## Band gaps computed for a set of crystals of space group Immm

The table lists band gaps for 7 crystals of space group Immm, calculated with LDA in GPAW 26.7.0. The calculations start from structures that had previously been relaxed with PBE. The mean atomic mass is not a result of the calculations, but follows directly from the chemical formula. The band gaps obtained with LDA are usually somewhat smaller than the measured ones.

```
crystal,band gap (eV),mean atomic mass (u)
Al2InN3,2.184,35.13
Sc2InN3,1.059,41.13
Sc2GaN3,0.758,33.61
Sc2AlN3,0.413,26.49
CoNi4Si10,0.000,38.30
CoNi2Si6,0.000,38.31
WSiGe2O8,0.000,40.43
```

Knowing the mean atomic mass of a crystal in this set says little about its band gap. In the series Sc2AlN3 0.413 eV, Sc2GaN3 0.758 eV, Sc2InN3 1.059 eV, only one element changes, moving down a group of the periodic table, and the band gap rises at each step.